**Computed density of states near the Fermi level, mean nearest-neighbour distance and work function, films with (001) faces that contain boron**

The table lists density of states near the Fermi level, mean nearest-neighbour distance and work function for 15 films with (001) faces that contain boron, calculated with PBE in Quantum ESPRESSO 7.5.

| crystal | crystal structure | film | DOS within 0.2 eV of the Fermi level (states/eV per atom) | mean nearest-neighbour distance (Å) | work function (eV) |
|---|---|---|---|---|---|
| TaB(001) | rock salt | 11.5 Å | 0.23 | 2.259 | 4.9 |
| Mn3BP2(001) | – | 9 Å, B at the surface | 0.77 | 2.163 | 4.6 |
| NbB(001) | Cmcm | 6.3 Å | 0.35 | 2.050 | 3.6 |
| TaV2B3(001) | – | 9 Å, Ta at the surface | 0.37 | 2.003 | 3.8 |
| V2WB3(001) | – | 9 Å, W at the surface | 0.55 | 2.002 | 4.3 |
| VB(001) | – | 9 Å, V at the surface | 0.46 | 1.973 | 3.9 |
| V2NiB3(001) | – | 9 Å, Ni at the surface | 0.55 | 1.947 | 5.2 |
| NiB(001) | Cmcm | 10.4 Å | 0.32 | 1.939 | 5.2 |
| Mn3CrB4(001) | – | 8 Å, Cr at the surface | 0.70 | 1.935 | 4.5 |
| Mn3FeB4(001) | – | 8 Å, Fe at the surface | 0.65 | 1.932 | 4.8 |
| Mg2MnB6(001) | C2/m | 18.6 Å | 0.28 | 1.927 | 3.7 |
| V2B3(001) | Cmcm | 6.0 Å | 0.48 | 1.922 | 4.8 |
| Mn3CoB4(001) | – | 8 Å, Co at the surface | 0.64 | 1.918 | 5.0 |
| LaNiBN(001) | P4/nmm | 22.4 Å | 0.52 | 1.908 | 2.2 |
| YB12(001) | Fm-3m | 7.5 Å | 0.32 | 1.754 | 5.2 |

Knowing the work function of a crystal here says little about its mean nearest-neighbour distance. TaB(001) has the largest mean nearest-neighbour distance (2.259 Å), YB12(001) the smallest (1.754 Å).